## Table of maximum gap near the Fermi level and maximum atomic spin moment for point defects in crystals that contain oxygen

Maximum gap near the Fermi level and maximum atomic spin moment were calculated for 10 point defects in crystals that contain oxygen with PBEsol in VASP and are collected below.

```
crystal    crystal structure                                            defect  max. gap near the Fermi level (eV)  max. spin moment of an atom (μB)
MnRh2O4               spinel               Rh-on-Mn antisite, cell of 28 atoms                               0.238                             4.146
La3FeO6                   R3                        Bi-doped, cell of 40 atoms                               0.508                             3.963
LiNbO3                   R3c                      Nb vacancy, cell of 39 atoms                               2.087                             0.818
SiGe3O8                   C2        Ge vacancy (site 2 of 2), cell of 23 atoms                               1.819                             0.789
MgZnO2                  Pmmm                        Cu-doped, cell of 48 atoms                               0.771                             0.552
TiO2                    Pnma                         N-doped, cell of 24 atoms                               1.345                             0.509
ZrHfO4                 P-4m2    12.5% N, −1% biaxial strain in the (001) plane                               2.861                             0.436
ZnGaTlO4                 R3m                      Tl vacancy, cell of 27 atoms                               0.675                             0.403
LiAlO2                  R-3m  7.69% Cd, +1% biaxial strain in the (0001) plane                               5.179                             0.129
ZrHfGe2O8                I-4                                            25% Ga                               3.979                             0.098
```

The largest maximum atomic spin moment belongs to the Rh-on-Mn antisite in MnRh2O4 (4.146 μB) and the smallest to ZrHfGe2O8 with 25% Ga (0.098 μB). Crystals with a larger maximum gap near the Fermi level mostly have a smaller maximum atomic spin moment. The Nb vacancy in LiNbO3 vs the Tl vacancy in ZnGaTlO4: the maximum gap near the Fermi level of the Nb vacancy in LiNbO3 is larger (2.087 eV vs 0.675 eV), its maximum atomic spin moment larger (0.818 μB vs 0.403 μB). Contrary to the trend.